Table of static permittivity and density for a set of crystals that contain iodine

For 13 crystals that contain iodine, the static permittivity and density have been calculated with PBE+D3(BJ), using VASP 6.6.1. The results are collected in the table below.

| crystal | static relative permittivity | density (g/cm³) |
|---|---|---|
| Li2ICl (P4mm) | 8.85 | 3.3 |
| Be2IBr3 (Cm) | 4.24 | 3.7 |
| NaI (rock salt) | 6.64 | 3.9 |
| Be2I3Br (Cm) | 4.65 | 4.2 |
| Sb2I3Cl3 (P31m) | 23.46 | 4.3 |
| BeI2 (Ibam) | 4.90 | 4.4 |
| Mg4I7Br (P3m1) | 7.34 | 4.5 |
| BiSbI3Cl3 (P3) | 17.10 | 4.7 |
| LaYI2O2 (Imma) | 13.81 | 5.8 |
| ZrHf3P4I4 (P3m1) | 18.62 | 6.7 |
| HfAsI (P3m1) | 20.32 | 7.7 |
| BiIO (P4/nmm) | 44.04 | 8.0 |
| Bi2IBrO2 (P4mm) | 42.30 | 8.0 |

Of the crystals in the table, BiIO has the highest static permittivity, at 44.04, and Be2IBr3 the lowest, at 4.24. On the whole, static permittivity and density move in the same direction across the table, although individual crystals depart from this. Sb2I3Cl3 and LaYI2O2 form an exception: the higher static permittivity belongs to Sb2I3Cl3 (23.46, compared with 13.81), whereas its density (4.3 g/cm³) is lower than that of LaYI2O2 (5.8 g/cm³). A further exception is found for Li2ICl and Be2I3Br. The static permittivity of Li2ICl is higher (8.85 against 4.65), yet its density is lower than that of Be2I3Br (3.3 g/cm³ against 4.2 g/cm³). For the 3 entries that contain bismuth, the mean static permittivity amounts to 34.48, as against 11.28 for the remainder.